Calculations with GLLB-SC in GPAW give the minimum direct gaps of 12 crystals that contain lead. The table collects the results. A prior relaxation with LDA provided the crystal structures. The mean atomic mass in the table was not computed. It is fixed by the chemical formula.

| crystal | structure | mean atomic mass (u) | minimum direct gap (eV) |
|---|---|---|---|
| MgPbTeSe | P3m1 | 110 | 2.214 |
| PbTiO3 | P4mm | 61 | 3.307 |
| PbTe | rock salt | 167 | 1.231 |
| RbNaPb2Cl6 | P4/mmm | 74 | 2.897 |
| Pb3TeSe2 | C2/m | 151 | 0.702 |
| PbSe | rock salt | 143 | 0.654 |
| ZnPbTeSe | P3m1 | 120 | 1.647 |
| HgPbTeSe | P3m1 | 154 | 0.707 |
| HfTiPb2O6 | Pmm2 | 74 | 3.951 |
| MgPbSe2 | P3m1 | 97 | 2.502 |
| CsPbBr2F | P4/mmm | 104 | 3.022 |
| SnPbO3 | Amm2 | 75 | 4.709 |

On the whole, the minimum direct gap is smaller where the mean atomic mass is higher. This is a tendency, not a law. Not every pair follows this. PbTe has a mean atomic mass of 167 u, and PbSe one of 143 u. The minimum direct gap of PbTe is larger, however, at 1.231 eV compared with 0.654 eV. Of all entries, SnPbO3 has the largest minimum direct gap (4.709 eV). At the other end stands PbSe, with 0.654 eV. The 3 crystals that contain oxygen have a mean minimum direct gap of 3.989 eV. For the others, the mean is 1.731 eV. In mean atomic mass, RbNaPb2Cl6 and SnPbO3 are nearly alike, at 74 u and 75 u. In minimum direct gap they differ clearly, at 2.897 eV and 4.709 eV.